Table 1 lists the band gaps of 7 crystals of space group P4_12_12, calculated at the HSE06@PBE level with GPAW. For the geometries, we relied on an earlier relaxation with r2SCAN. The column of mean atomic masses follows from the composition alone and required no calculation.

```
crystal  band gap (eV)  mean atomic mass (u)
CO2              9.020                 14.67
GeO2             5.420                 34.88
ZnP4             1.570                 37.86
CdP4             1.688                 47.26
HgP4             0.936                 64.90
PbH2             1.890                 69.74
PbF2             5.454                 81.73
```

CO2 shows the largest band gap in the set, 9.020 eV, and HgP4 the smallest, 0.936 eV. The mean atomic mass and the band gap do not appear to be related in any systematic way here. Down the group, the band gap varies non-monotonically (ZnP4 1.570 eV, CdP4 1.688 eV, HgP4 0.936 eV). A mean band gap of 1.398 eV is found for the 3 crystals that contain phosphorus, and one of 5.446 eV for all others.